This table lists the distance to the site's neighbours, change in volume per atom and gap between filled and empty levels of 9 point defects in crystals that contain lanthanum. All values were calculated with PBEsol in the unnamed code.

\begin{tabular}{lrrrrr}
\hline
crystal & crystal structure & defect & mean distance to neighbours (Å) & change in volume (\%) & gap between filled and empty levels (eV) \\
\hline
LaTaO4 & Cmc2\_1 & 6.25\% Se & 2.537 & 4.8 & 2.31 \\
LaSc2RuO6 & R3 & P-doped, cell of 40 atoms & 2.462 & 3.4 & 0.00 \\
LaCuO2 & R-3m & H-doped, cell of 32 atoms & 1.506 & -0.5 & 0.00 \\
Ba2LaTaO6 & R-3 & Zr-doped, cell of 40 atoms & 2.085 & 0.8 & 0.00 \\
LaYTa2O8 & C2 & Nb-doped, cell of 48 atoms & 1.896 & 0.0 & 3.83 \\
LaLuF6 & P2/m & In-doped, cell of 32 atoms & 2.297 & -2.9 & 5.36 \\
LaYO3 & P-3m1 & 16.7\% F & 2.305 & 1.0 & 0.00 \\
La5YO9 & Cm & P-doped, cell of 30 atoms & 2.831 & 7.2 & 0.19 \\
LaAlO3 & R-3c & Ga-doped, cell of 40 atoms & 1.955 & 1.1 & 4.04 \\
\hline
\end{tabular}

The change in volume per atom and the gap between filled and empty levels do not follow each other in any clear way here.